The following values of surface energy and mean nearest-neighbour distance were computed for 17 films with (11-20) faces. All calculations were performed with PET-OMat-S in UPET.

| crystal | crystal structure | film | surface energy (J/m²) | mean nearest-neighbour distance (Å) |
|---|---|---|---|---|
| B3PN2(11-20) | P3m1 | 5.5 Å | -0.18 | 1.5116 |
| Mg2BeCd2Te5(11-20) | R3m | 4.5 Å | 0.17 | 2.6514 |
| MnNiTe2(11-20) | R-3m | 3.8 Å | 0.37 | 2.5251 |
| AlGa3InP5(11-20) | R3m | 3.9 Å | 0.55 | 2.3348 |
| GaAlP2(11-20) | P3m1 | 3.9 Å | 0.62 | 2.3097 |
| SrGe2(11-20) | CdI2 type | 10.5 Å | 0.64 | 2.7881 |
| Al7Ni(11-20) | P-6m2 | 7.1 Å | 0.92 | 2.6235 |
| NiAg(11-20) | WC type | 6.8 Å | 1.11 | 2.4977 |
| VN(11-20) | wurtzite | 8.9 Å | 1.22 | 1.8803 |
| Co3Ge2(11-20) | P-6m2 | 3.9 Å | 1.27 | 2.4046 |
| Al6CoNiRu(11-20) | P3m1 | 8.1 Å | 1.40 | 2.4186 |
| Zr2Al(11-20) | P6_3/mmc | 4.9 Å | 1.50 | 2.9077 |
| GaAlN2(11-20) | P3m1 | 4.7 Å | 2.02 | 1.8532 |
| Ti3NbAl2C2(11-20) | P3m1 | 4.6 Å | 2.37 | 2.2163 |
| RuMo(11-20) | R-3m | 5.5 Å | 2.44 | 2.5783 |
| TaNbMo3(11-20) | R3m | 9.1 Å | 2.64 | 2.6589 |
| TaNb2N3(11-20) | P-6m2 | 8.8 Å | 2.71 | 2.1498 |

The mean nearest-neighbour distance and the surface energy appear to vary independently of each other in this set. Of the crystals listed, Zr2Al(11-20) has the largest mean nearest-neighbour distance (2.9077 Å), while B3PN2(11-20) has the smallest mean nearest-neighbour distance (1.5116 Å).